## Densities of states near the Fermi level of crystals of four elements

Calculations with LDA in CP2K give the densities of states near the Fermi level shown here. The set holds 17 crystals of four elements. Structure relaxation was done separately, with PBEsol. One column is different. The mean atomic mass comes from the formula, not from the calculations.

| crystal | structure | mean atomic mass (u) | DOS within 0.2 eV of the Fermi level (states/eV per atom) |
|---|---|---|---|
| Cd2Pb2Sb3P | C2 | 129 | 0.10 |
| FeNiAgPb | P4mm | 107 | 1.01 |
| La2CuP2Se | P-6m2 | 80 | 0.81 |
| Mn2Zn2SbAs | P4mm | 73 | 0.61 |
| LaYCuS4 | I4mm | 60 | 0.15 |
| La2MnCrS6 | Fm-3m | 58 | 0.33 |
| Ti2Mo2Si3Ge | Pm | 56 | 0.49 |
| CrFeAsP | P3m1 | 53 | 1.33 |
| V2SnPbO6 | Fm-3m | 52 | 0.35 |
| Cr4AlSnC2 | P-6m2 | 47 | 0.94 |
| TiFe2BiO6 | R3 | 46 | 0.58 |
| La2AlFeO6 | P4/mmm | 46 | 0.26 |
| TiCuSn2O6 | R3 | 44 | 0.39 |
| AlBSbN | R3m | 43 | 0.14 |
| Sc2Al2SnC2 | R3m | 41 | 0.42 |
| Ti4Al2CN | P-3m1 | 34 | 0.44 |
| VMnAl2B2 | Amm2 | 30 | 0.40 |

Density of states near the Fermi level spans from 0.10 states/eV per atom for Cd2Pb2Sb3P to 1.33 states/eV per atom for CrFeAsP. So CrFeAsP has the highest density of states near the Fermi level and Cd2Pb2Sb3P the lowest density of states near the Fermi level. In this table, mean atomic mass and density of states near the Fermi level show no clear relation. CrFeAsP and V2SnPbO6 have nearly the same mean atomic mass, 53 u and 52 u. Their density of states near the Fermi level differs clearly: 1.33 states/eV per atom against 0.35 states/eV per atom.

Whether each crystal can be made is a separate question. Calculations like these leave it open. Some of the crystals exist only on paper.